This table collects 19 crystals that contain hafnium. Their formation energy and minimum optical phonon frequency were calculated with SevenNet at the SevenNet-l3i5 level.

| crystal | structure | formation energy (eV/atom) | min. optical phonon at Γ (cm⁻¹) |
|---|---|---|---|
| LiHf2AlO6 | Pmm2 | -2.901 | -277 |
| HfMo2CN2 | I4/mmm | -0.536 | -244 |
| HfV2CN2 | P3m1 | -1.040 | -213 |
| ZrHf3O8 | Cmmm | -3.420 | -206 |
| HfGeO4 | R-3m | -2.198 | -161 |
| Sr3Zr2HfO9 | Cmmm | -3.249 | -108 |
| Sr2HfSnN4 | C2/m | -0.853 | -38 |
| HfZnIn2O6 | P-6m2 | -1.925 | -33 |
| SrHfTiPbO6 | Pmm2 | -2.843 | 28 |
| Hf2N | rutile | -1.277 | 35 |
| ZrHf3N2 | Amm2 | -1.273 | 36 |
| Li2HfTa | Pmm2 | 0.380 | 53 |
| Hf2TaNb2C5 | R3m | -0.773 | 72 |
| HfTiN | Pmn2_1 | -1.297 | 78 |
| HfCo3 | Cu3Au type | -0.288 | 80 |
| HfTiO2 | P-6 | -2.491 | 92 |
| Hf3Ti5N8 | P-4m2 | -1.757 | 100 |
| ZrHf3O8 | P1 | -3.502 | 107 |
| HfCoSi | half-Heusler | -0.700 | 200 |

The minimum optical phonon frequency spans from -277 cm⁻¹ for LiHf2AlO6 up to 200 cm⁻¹ for HfCoSi. In this table, formation energy and minimum optical phonon frequency do not appear to be related in any clear way. Negative values in this phonon table are how the workflow reports imaginary frequencies. If one appears, the structure is not stable in the form given here.